**Crystals that contain chlorine: density, minimum direct gap and volume per atom**

Calculations with rSCAN in GPAW gave the density, minimum direct gap and volume per atom shown here. The set covers 12 crystals that contain chlorine. The mean atomic mass was not computed in these runs. It is set by the composition.

<table>
<tr><th>crystal</th><th>density (g/cm³)</th><th>mean atomic mass (u)</th><th>minimum direct gap (eV)</th><th>volume per atom (Å³)</th></tr>
<tr><td>CuCl (zinc blende)</td><td>4.3</td><td>49.50</td><td>0.9</td><td>19.22</td></tr>
<tr><td>AgCl (zinc blende)</td><td>4.4</td><td>71.66</td><td>1.6</td><td>26.83</td></tr>
<tr><td>TiSnCl6 (Fm-3m)</td><td>2.3</td><td>47.41</td><td>1.7</td><td>33.75</td></tr>
<tr><td>Li6AsClO5 (F-43m)</td><td>2.6</td><td>17.85</td><td>4.6</td><td>11.47</td></tr>
<tr><td>CsLaCl4 (R-3m)</td><td>3.4</td><td>68.94</td><td>4.6</td><td>33.66</td></tr>
<tr><td>Cs2ClF (P4/mbm)</td><td>4.2</td><td>80.07</td><td>5.5</td><td>32.03</td></tr>
<tr><td>CsCl (rock salt)</td><td>3.3</td><td>84.18</td><td>5.5</td><td>42.84</td></tr>
<tr><td>RbCl (CsCl type)</td><td>3.3</td><td>60.46</td><td>5.9</td><td>30.00</td></tr>
<tr><td>NaCl (rock salt)</td><td>2.2</td><td>29.22</td><td>5.9</td><td>21.88</td></tr>
<tr><td>BaCl2 (fluorite)</td><td>3.5</td><td>69.41</td><td>6.0</td><td>33.07</td></tr>
<tr><td>MgH4Cl2O2 (C2/m)</td><td>1.9</td><td>14.58</td><td>6.1</td><td>12.51</td></tr>
<tr><td>LiCl (wurtzite)</td><td>1.7</td><td>21.20</td><td>6.6</td><td>20.57</td></tr>
</table>

The volume per atom is largest for CsCl and smallest for Li6AsClO5. The two values are 42.84 Å³ and 11.47 Å³. In most cases, where the volume per atom is larger, the mean atomic mass is higher.

TiSnCl6 goes against this. Its volume per atom is larger than that of AgCl (33.75 Å³ against 26.83 Å³). Yet its mean atomic mass is lower (47.41 u against 71.66 u). Group 1: the 3 crystals that contain caesium, mean volume per atom 36.18 Å³. Group 2: all others, mean volume per atom 23.26 Å³.